The table below holds calculated values of maximum zone-centre phonon frequency without LO shift, band gap and volume per atom for 12 crystals that contain zinc. All of them come from r2SCAN runs in the unnamed plane-wave code.

```
crystal    structure  max. phonon at Γ, no LO shift (cm⁻¹)  band gap (eV)  volume per atom (Å³)
ZnSnSb2        P-4m2                                   198          0.000                 31.54
ZnIn2Ag      Heusler                                    93          0.000                 20.95
ZnCu2O4     I4_1/amd                                   696          0.656                 10.92
Zn4TeSe2S       P3m1                                   316          0.888                 23.34
ZnTe          P6_422                                   190          0.982                 25.92
Zn4Se3S        P-6m2                                   280          1.066                 22.88
Zn3HgS4           Pm                                   340          1.566                 21.04
Zn3TeS2        I-4m2                                   306          1.669                 22.34
MgZn3O4         P3m1                                   604          1.681                 11.81
ZnSnO3           R3c                                   700          1.999                 11.24
HfTiZn2O6         R3                                   765          3.478                 10.85
CaZnSi2O6       C2/c                                  1051          4.978                 11.10
```

The volume per atom ranges from 10.85 Å³ for HfTiZn2O6 to 31.54 Å³ for ZnSnSb2. The table shows a tendency for the maximum zone-centre phonon frequency without LO shift to decrease as the volume per atom increases. Zn4TeSe2S breaks the pattern relative to ZnIn2Ag. Its volume per atom is larger (23.34 Å³ against 20.95 Å³), and still its maximum zone-centre phonon frequency without LO shift is higher (316 cm⁻¹ against 93 cm⁻¹).